We calculated the density, density of states near the Fermi level and band gap of 9 crystals of space group Fm-3m with vdW-DF-cx in SIESTA 5.4.2, and the table collects the results.

```
crystal    density (g/cm³)  DOS within 0.2 eV of the Fermi level (states/eV per atom)  band gap (eV)
Rb2WCl6                4.0                                                      1.185            0.0
LaMg3                  3.4                                                      0.507            0.0
Cs2AgPdF6              5.9                                                      0.397            0.0
Rb2AgPdF6              5.1                                                      0.382            0.0
K2AgPdF6               4.2                                                      0.374            0.0
Na2AgPdF6              4.0                                                      0.367            0.0
BaNb2PbO6              7.7                                                      0.321            0.0
BaSrNb2O6              6.3                                                      0.251            0.0
RbW2O6                 7.7                                                      0.147            0.0
```

The density and the density of states near the Fermi level tend to move in opposite directions: a higher density usually means a lower density of states near the Fermi level. The tendency does not hold for Cs2AgPdF6 and Na2AgPdF6. Although Cs2AgPdF6 has the higher density, 5.9 g/cm³ compared with 4.0 g/cm³, its density of states near the Fermi level of 0.397 states/eV per atom is higher than the 0.367 states/eV per atom of Na2AgPdF6. Along Na2AgPdF6 4.0 g/cm³, K2AgPdF6 4.2 g/cm³, Rb2AgPdF6 5.1 g/cm³, Cs2AgPdF6 5.9 g/cm³, where one element is replaced by the next in its group, the density grows step by step. These results say nothing about whether each crystal can be made. Several exist only as calculated structures.